## Computed Fermi velocity, volume per atom and density for crystals of space group P4/mmm

Below are 15 crystals of space group P4/mmm. For each one the table gives the Fermi velocity, volume per atom and density, as calculated with PBEsol in ABINIT 10.8.3.

| crystal | mean Fermi velocity (×10⁵ m/s) | volume per atom (Å³) | density (g/cm³) |
|---|---|---|---|
| TiAgPt2 | 2.2 | 15.33 | 14.8 |
| TiAgIr2 | 3.1 | 14.66 | 15.3 |
| AlRh2Ir | 3.7 | 13.60 | 13.0 |
| HfTi | 3.8 | 19.18 | 9.8 |
| TiAl2Ag | 4.6 | 15.76 | 5.5 |
| FePd | 4.7 | 13.17 | 10.2 |
| TiGa2Ag | 4.9 | 15.60 | 7.9 |
| NbSF2 | 5.0 | 19.22 | 3.5 |
| Al2SbP | 6.2 | 19.70 | 4.4 |
| In2SbP | 7.5 | 24.16 | 6.6 |
| Ga2SbP | 8.2 | 20.07 | 6.0 |
| Ga2Ru | 8.6 | 16.58 | 8.0 |
| NaBi | 10.2 | 27.95 | 6.9 |
| NaPb | 10.6 | 27.66 | 6.9 |
| Ga2Cu | 10.8 | 16.07 | 7.0 |

In most cases, the crystals with a larger volume per atom also show a higher Fermi velocity. Counterexample: In2SbP, volume per atom 24.16 Å³, Fermi velocity 7.5 ×10⁵ m/s, against Ga2Cu, volume per atom 16.07 Å³, Fermi velocity 10.8 ×10⁵ m/s. The volume per atom is larger for In2SbP, the Fermi velocity lower. Another pair that does not follow the trend is TiAgPt2 and FePd. The larger volume per atom belongs to TiAgPt2, 15.33 Å³ against 13.17 Å³, but TiAgPt2 has the lower Fermi velocity, 2.2 ×10⁵ m/s against 4.7 ×10⁵ m/s. Of the crystals listed, 5 contain titanium. Their mean Fermi velocity is 3.7 ×10⁵ m/s, while the others have a mean of 7.5 ×10⁵ m/s.